The table below lists formation energy and mean nearest-neighbour distance for 8 crystals that contain arsenic. These are calculated values, obtained with PBE using VASP. The mean atomic mass column comes from the chemical formula alone, not from the calculations.

```
crystal        structure  formation energy (eV/atom)  mean atomic mass (u)  mean nearest-neighbour distance (Å)
Al2Ga3Sb3As2         R3m                       −0.25                 77.83                                 2.57
AlIn3SbAs2P           Pm                       −0.24                 84.25                                 2.57
Al2Ga3In5As10         Pm                       −0.30                 79.32                                 2.54
Pb4As             I4/mmm                        0.04                180.74                                 3.26
Al3Sb2As            Imm2                       −0.26                 66.56                                 2.56
In3AsP2             P3m1                       −0.23                 80.22                                 2.60
Ga4Sb3As            Amm2                       −0.18                 89.89                                 2.60
CoNiAs2             Pmma                       −0.27                 66.87                                 2.42
```

On the whole, the formation energy rises along with the mean nearest-neighbour distance: where the mean nearest-neighbour distance is larger, the formation energy is usually higher too. An example that does not fit is Al2Ga3In5As10 against CoNiAs2: 2.54 Å against 2.42 Å in mean nearest-neighbour distance, but −0.30 eV/atom against −0.27 eV/atom in formation energy, so the formation energy of Al2Ga3In5As10 is lower. At the top end of the formation energy column sits Pb4As with 0.04 eV/atom. At the bottom end sits Al2Ga3In5As10 with −0.30 eV/atom.

Calculations of this kind do not tell us whether all of these crystals can actually be made, and some of them exist only on paper.